### Calculated band gaps of crystals of space group P6_3mc that contain carbon

Below are calculated values of band gaps for 7 crystals of space group P6_3mc that contain carbon. The calculations used LDA in FLEUR. The crystal structures had been relaxed with r2SCAN before these calculations. The mean atomic mass is given for reference. It follows from the formula alone.

```json
[
  {"crystal": "TaAlMoC", "band gap (eV)": 0.00, "mean atomic mass (u)": 79.0},
  {"crystal": "TiTaAlC", "band gap (eV)": 0.00, "mean atomic mass (u)": 67.0},
  {"crystal": "SnC", "band gap (eV)": 0.85, "mean atomic mass (u)": 65.4},
  {"crystal": "WSiC2", "band gap (eV)": 0.00, "mean atomic mass (u)": 59.0},
  {"crystal": "GeC", "band gap (eV)": 2.07, "mean atomic mass (u)": 42.3},
  {"crystal": "ZrSiC2", "band gap (eV)": 0.78, "mean atomic mass (u)": 35.8},
  {"crystal": "SiC", "band gap (eV)": 2.17, "mean atomic mass (u)": 20.0}
]
```

Where the mean atomic mass is higher, the band gap is mostly smaller. SnC and WSiC2 do not fit the tendency. The mean atomic mass is 65.4 u for SnC and 59.0 u for WSiC2. The band gap is 0.85 eV for SnC and 0.00 eV for WSiC2, so the band gap of SnC is larger.